## Calculated change in volume per atom and distance to the site's neighbours for point defects in crystals that contain ruthenium

Using PET-MAD-S 1.6 in UPET, we computed the change in volume per atom and distance to the site's neighbours of 7 point defects in crystals that contain ruthenium. The table summarizes these results.

| crystal | crystal structure | defect | change in volume (%) | mean distance to neighbours (Å) |
|---|---|---|---|---|
| AlRu | P4/mmm | 6.25% Ga, +3% biaxial strain in the (001) plane | 0.02 | 2.787 |
| IrRu3 | P3m1 | 16.7% Pt | 0.29 | 2.733 |
| RhRu5 | Pmm2 | 25% Ag | 0.72 | 2.708 |
| Nb2Co3Ru3 | P-4m2 | 16.7% Au | 1.22 | 2.701 |
| NbRu3 | Cu3Au type | 8.33% Co | -1.37 | 2.701 |
| Al2Ru | Fddd | 25% Si | -1.81 | 2.633 |
| Ru3WO8 | R-3 | 6.25% F | 0.87 | 2.087 |

Knowing the change in volume per atom of a crystal here does not indicate its distance to the site's neighbours in any clear way. The change in volume per atom reaches its maximum of 1.22 % for Nb2Co3Ru3 with 16.7% Au. Its minimum, -1.81 %, belongs to Al2Ru with 25% Si.